The values below are calculated, not measured. They give the distance to the site's neighbours and density of states near the Fermi level of 14 point defects in crystals that contain tellurium, from r2SCAN runs in VASP.

| crystal | crystal structure | defect | mean distance to neighbours (Å) | DOS within 0.4 eV of the Fermi level (states/eV per atom) |
|---|---|---|---|---|
| CdSiTeC | R3m | Al-doped, cell of 28 atoms | 2.00 | 0.17 |
| HfTeS | – | 8.33% Br, sheet | 2.83 | 0.25 |
| Ga3Te4 | Fd-3m | 8.33% Zn | 2.66 | 0.25 |
| In2GeTe4 | – | As-doped, sheet, cell of 28 atoms | 2.64 | 0.26 |
| InCuTeS | R3m | Ni-doped, cell of 28 atoms | 2.38 | 0.28 |
| GaInTe2 | R-3m | 25% As | 2.79 | 0.28 |
| ReMoTe2S2 | Imm2 | 25% As | 2.65 | 0.29 |
| PtTe2 | CdI2 type | P-doped, cell of 27 atoms | 2.46 | 0.33 |
| Hf2TeSe2S | – | 25% Nb, sheet | 2.66 | 0.35 |
| GaIn3Te4 | P-1 | Cd-doped, cell of 32 atoms | 3.06 | 0.38 |
| GaIn2Te3 | P-3m1 | Si-doped, cell of 24 atoms | 2.94 | 0.42 |
| In2TeSe | R-3m | 14.3% P | 2.81 | 0.42 |
| Ti2PTe2 | – | 25% B, sheet | 2.35 | 0.44 |
| PtBiTe | P2_13 | 12.5% W | 2.54 | 0.46 |

No clear pattern connects the distance to the site's neighbours with the density of states near the Fermi level in this table. Ni-doped InCuTeS and Ti2PTe2 with 25% B are close in distance to the site's neighbours, with 2.38 Å and 2.35 Å. In density of states near the Fermi level they are far apart, at 0.28 states/eV per atom and 0.44 states/eV per atom.